### Calculated Debye temperature and Young's modulus of crystals that contain oxygen

The table below lists the Debye temperature and Young's modulus of 8 crystals that contain oxygen, as calculated with MACE-MPA-0+D3(BJ) in MACE.

| crystal | structure | elastic Debye temperature (K) | Young's modulus (GPa) |
|---|---|---|---|
| YNbO4 | P2/c | 487.57 | 165.4 |
| Ga8GeSnO16 | P-1 | 513.51 | 176.5 |
| TeSe3O12 | P-1 | 555.33 | 179.7 |
| BaSrSeO | P4/mmm | 270.57 | 74.1 |
| KYSi2O6 | I-42m | 889.60 | 391.1 |
| Lu2InSbO6 | R3 | 289.85 | 96.7 |
| Ti2CO6 | C2 | 325.06 | 39.6 |
| HfO2 | rutile | 477.83 | 268.3 |

As a rule, though not without exceptions, the Debye temperature is higher for those crystals whose Young's modulus is higher. Exceptions do occur. For HfO2, a Young's modulus of 268.3 GPa is found together with a Debye temperature of 477.83 K, and for Ga8GeSnO16, a Young's modulus of 176.5 GPa together with a Debye temperature of 513.51 K. Thus HfO2 has the higher Young's modulus, but its Debye temperature is lower. Of the crystals listed, KYSi2O6 has the highest Young's modulus (391.1 GPa), while Ti2CO6 has the lowest Young's modulus (39.6 GPa).